The table lists the ionisation energy, band gap and electron affinity of 6 films with (10-10) faces, calculated with revPBE in GPAW. The geometries used here had been relaxed with PBE.

| crystal | crystal structure | film | ionisation energy (eV) | band gap (eV) | electron affinity (eV) |
|---|---|---|---|---|---|
| BeTe(10-10) | wurtzite | 13.8 Å | 5.2 | 3.112 | 2.08 |
| GaP(10-10) | wurtzite | 10.1 Å | 5.2 | 1.586 | 3.57 |
| C(10-10) | P6_3/mmc | 13.1 Å, H-capped | 2.8 | 1.928 | 0.88 |
| CdS(10-10) | wurtzite | 10.9 Å | 5.9 | 1.558 | 4.38 |
| MgCd2Se3(10-10) | P6_3mc | 7.5 Å | 5.8 | 1.728 | 4.06 |
| InP(10-10) | wurtzite | 14.6 Å | 5.1 | 0.926 | 4.15 |

At 4.38 eV, the electron affinity of CdS(10-10) is the largest in the table. That of C(10-10), at 0.88 eV, is the smallest. A larger band gap mostly goes with a smaller electron affinity. BeTe(10-10) has a larger band gap than C(10-10) (3.112 eV against 1.928 eV). Its electron affinity, at 2.08 eV, is nevertheless larger than the 0.88 eV of C(10-10).